# Defect formation energy, gap between filled and empty levels, maximum shift of a host atom and outward shift of the neighbours across point defects in crystals that contain cadmium

This section reports the defect formation energy, gap between filled and empty levels, maximum shift of a host atom and outward shift of the neighbours of 10 point defects in crystals that contain cadmium. The values were computed at the PBEsol level using VASP.

| crystal | crystal structure | defect | defect formation energy (eV) | gap between filled and empty levels (eV) | max. shift of a host atom (Å) | mean outward shift of neighbours (Å) |
|---|---|---|---|---|---|---|
| Cd6Te3Se2S | P3m1 | Cd vacancy (site 2 of 6), cell of 35 atoms | 2.73 | 0.000 | 0.4 | −0.2 |
| Mg2ZnCdTe4 | Pm | Te vacancy (next to 1 Cd, 1 Mg and 2 Zn), cell of 31 atoms | 2.94 | 1.389 | 1.3 | 0.0 |
| CdPb2SeS2 | P3m1 | S-on-Se antisite, cell of 24 atoms | −0.04 | 0.579 | 0.1 | −0.1 |
| ZnCdO2 | P3m1 | Cd-on-Zn antisite (site 2 of 3), cell of 36 atoms | 0.76 | 0.000 | 0.2 | 0.2 |
| Zn4Cd2Te3Se3 | P3m1 | Zn vacancy (site 1 of 4), cell of 35 atoms | 2.17 | 0.000 | 0.3 | −0.2 |
| Cd4TeSeS2 | Amm2 | Cd-on-Te antisite, cell of 32 atoms | 2.71 | 0.119 | 0.7 | −0.1 |
| Cd2TeSe | P-4m2 | Te-on-Se antisite, cell of 32 atoms | 0.35 | 0.455 | 0.1 | 0.1 |
| MgZn2Cd3O6 | P3m1 | Zn-on-Cd antisite (site 3 of 3), cell of 48 atoms | −1.07 | 0.075 | 0.3 | −0.2 |
| ZnCd3Se2S2 | R3m | Zn-on-Cd antisite (site 1 of 3), cell of 32 atoms | −0.17 | 0.668 | 0.2 | −0.1 |
| Cd2SeS | P3m1 | S vacancy (site 1 of 2), cell of 31 atoms | 2.91 | 1.086 | 0.8 | −0.3 |

The defect formation energy ranges from −1.07 eV for the Zn-on-Cd antisite in MgZn2Cd3O6 to 2.94 eV for the Te vacancy in Mg2ZnCdTe4. The defect formation energy and the maximum shift of a host atom tend to increase together.

The Te-on-Se antisite in Cd2TeSe and the Zn-on-Cd antisite in MgZn2Cd3O6 run against this tendency. The Te-on-Se antisite in Cd2TeSe has the higher defect formation energy (0.35 eV against −1.07 eV), yet its maximum shift of a host atom is smaller (0.1 Å against 0.3 Å). Among the 5 entries that contain tellurium, the mean defect formation energy is 2.18 eV. Among the other entries, it is 0.48 eV. The defect formation energy hardly separates the Te vacancy in Mg2ZnCdTe4 (2.94 eV) from the S vacancy in Cd2SeS (2.91 eV). The maximum shift of a host atom does, with 1.3 Å against 0.8 Å.

The defects carry no charge. Their energies are for exchange of atoms with the pure elements.